Crystals of space group Amm2: net spin moment per atom and density

For 13 crystals of space group Amm2, we calculated the net spin moment per atom and density with PBE in VASP, and the results are collected in the table below.

| crystal | net moment per atom (μB) | density (g/cm³) |
|---|---|---|
| Cd3CoSe2S2 | 0.38 | 4.986 |
| Mn2Fe3Ni3Pt4 | 1.59 | 12.777 |
| Zn2CdNiO4 | 0.25 | 5.477 |
| MnCu2SnSe4 | 0.55 | 5.265 |
| RbK3Ni2O4 | 0.40 | 2.965 |
| Ti2Nb3C2N3 | 0.03 | 6.744 |
| CoAgC2 | 0.34 | 7.274 |
| Ba4Nb2AlFeO12 | 0.25 | 6.219 |
| Li4Fe3MoP4 | 0.24 | 4.072 |
| Hf2MnAl2Mo | 0.20 | 9.272 |
| TiTaNbCo9 | 0.48 | 9.933 |
| CaMgTi4O8 | 0.02 | 4.350 |
| ZrHf2MoO8 | 0.17 | 8.492 |

At 1.59 μB, the net spin moment per atom of Mn2Fe3Ni3Pt4 is the largest in the table. That of CaMgTi4O8, 0.02 μB, is the smallest. In the present data, net spin moment per atom and density vary largely independently of each other. Of the crystals in the table, 3 contain manganese. Their mean net spin moment per atom is 0.78 μB, whereas that of the others is 0.26 μB. Calculations of this kind do not show whether all of these crystals can be made, and some of them exist only on paper.